Crystals of space group Immm: volume per atom and band gap

Below are calculated values of the volume per atom and band gap for 14 crystals of space group Immm. The method throughout was PBEsol, run in CP2K 2026.2. Not all of these crystals need exist outside calculations. Some are purely hypothetical, and these results say nothing about whether they can be made.

```
crystal    volume per atom (Å³)  band gap (eV)
AlSb                     23.324          0.000
Sc3S2N                   15.129          0.000
Co2NiSi6                 12.677          0.000
Ta2NbC3                  10.916          0.000
Sc3SN2                   13.136          0.000
Ca2MgPd2                 22.609          0.000
Sc2TaN3O                 12.374          0.000
Y2TaN3O                  13.313          0.184
La2TaN3O                 14.635          0.260
Hf2GeO6                  10.159          0.836
HfSiSn2O8                11.378          1.707
Hf2TiO6                  10.028          1.753
HfTi2SiO8                10.220          1.816
Hf2SnO6                  10.838          1.848
```

The largest volume per atom in the table belongs to AlSb (23.324 Å³), and the smallest to Hf2TiO6 (10.028 Å³). Taken across the table, the crystals with the larger band gap mostly show the smaller volume per atom. It does not hold for La2TaN3O against Ta2NbC3: band gap 0.260 eV against 0.000 eV, but volume per atom 14.635 Å³ against 10.916 Å³, so the volume per atom of La2TaN3O is larger. The 5 crystals that contain hafnium have a mean volume per atom of 10.525 Å³, against 15.346 Å³ for the others. Sc2TaN3O 12.374 Å³, Y2TaN3O 13.313 Å³, La2TaN3O 14.635 Å³: here one element moves down its group whilst the others stay fixed, and each step brings a rise in volume per atom.